The following table gives calculated values of mean nearest-neighbour distance, Poisson's ratio and Debye temperature for 7 crystals with the half-Heusler structure. The calculations were carried out in GPAW 26.7.0 at the PBEsol level.

| crystal | mean nearest-neighbour distance (Å) | Poisson's ratio | elastic Debye temperature (K) |
|---|---|---|---|
| YPtBi | 2.8761 | 0.30 | 232.6 |
| YPdBi | 2.8676 | 0.29 | 247.1 |
| YNiBi | 2.7646 | 0.25 | 293.8 |
| LiGaGe | 2.5869 | 0.22 | 361.1 |
| TiFeTe | 2.5155 | 0.28 | 423.6 |
| LiGaSi | 2.5477 | 0.21 | 465.7 |
| ZrCoP | 2.4417 | 0.29 | 496.8 |

A general tendency emerges from the data, in that a smaller mean nearest-neighbour distance is usually found in crystals with a higher Debye temperature. Not all crystals follow the trend, as LiGaSi and TiFeTe show. The Debye temperature is higher for LiGaSi (465.7 K versus 423.6 K), but the mean nearest-neighbour distance of LiGaSi, 2.5477 Å, is larger than that of TiFeTe, 2.5155 Å. Of all the crystals listed, YPtBi shows the largest mean nearest-neighbour distance (2.8761 Å) and ZrCoP the smallest (2.4417 Å).